### Worked example: Young's modulus, volume per atom, density and lattice parameter b of crystals of space group F222

The table below lists the Young's modulus, volume per atom, density and lattice parameter b of 14 crystals of space group F222. All values were calculated with MACE-MPA-0 in MACE 0.3.16.

```
crystal,Young's modulus (GPa),volume per atom (Å³),density (g/cm³),b (Å)
VMoSi4,381.0,13.0,5.508,8.04
TiWSi4,353.0,13.7,6.963,8.17
ScVSi4,221.6,14.2,4.048,8.25
HfWSi4,278.6,14.8,8.895,8.32
HfMoSi4,266.6,14.9,7.194,8.33
ZrWSi4,267.5,14.9,7.183,8.33
ZrMoSi4,260.4,15.0,5.516,8.33
TiTaSi2Ge2,287.2,15.2,7.821,8.44
ScVGe4,181.5,16.2,6.588,8.57
HfTiSi2Ge2,222.6,16.0,7.378,8.59
SrYCo4C4,164.0,11.6,6.606,8.61
TiNbGe4,253.9,16.2,7.346,8.65
ScTaGe4,205.7,16.9,8.474,8.68
Na4SeSO8,51.5,14.0,2.796,10.20
```

A higher Young's modulus mostly goes with a smaller lattice parameter b in this table, but not in every case. Not all crystals follow the trend, as TiTaSi2Ge2 and ScVSi4 show. The Young's modulus is higher for TiTaSi2Ge2 (287.2 GPa versus 221.6 GPa), but the lattice parameter b of TiTaSi2Ge2, 8.44 Å, is larger than that of ScVSi4, 8.25 Å. Of all crystals in the table, VMoSi4 has the highest Young's modulus, 381.0 GPa, while Na4SeSO8 has the lowest Young's modulus, 51.5 GPa.